Using PBEsol in CP2K 2026.2, we computed the mean nearest-neighbour distance, surface energy, work function and density of states near the Fermi level of 7 films with (010) faces that contain germanium. The table summarizes what came out.

```
crystal          crystal structure    film  mean nearest-neighbour distance (Å)  surface energy (J/m²)  work function (eV)  DOS within 0.2 eV of the Fermi level (states/eV per atom)
YGe(010)                      Cmcm   5.4 Å                                 2.88                  1.114                2.67                                                        0.9
Cu2GeSe2S(010)                Imm2  11.5 Å                                 2.28                  0.345                4.99                                                        0.2
PtIrGe2(010)                Pmn2_1  11.0 Å                                 2.49                  2.206                4.90                                                        0.5
TiGe2(010)                    Fddd  10.7 Å                                 2.62                  1.508                4.72                                                        0.5
PtGe2(010)                    Pnnm  15.5 Å                                 2.50                  1.334                4.42                                                        0.4
Ru2SiGe(010)                Pmn2_1  11.7 Å                                 2.45                  2.157                4.84                                                        0.6
Si3Ge4Sn2C(010)               Imm2   7.9 Å                                 2.34                  0.861                4.54                                                        0.4
```

Of the crystals listed, YGe(010) has the largest mean nearest-neighbour distance (2.88 Å) and Cu2GeSe2S(010) has the smallest mean nearest-neighbour distance (2.28 Å). Sorting by mean nearest-neighbour distance and by work function gives broadly opposite orders, since crystals with a larger mean nearest-neighbour distance tend to have a smaller work function. PtIrGe2(010) and Si3Ge4Sn2C(010) go against this tendency. The mean nearest-neighbour distance of PtIrGe2(010) (2.49 Å) is larger than that of Si3Ge4Sn2C(010) (2.34 Å), yet its work function (4.90 eV) is larger than the work function of Si3Ge4Sn2C(010) (4.54 eV).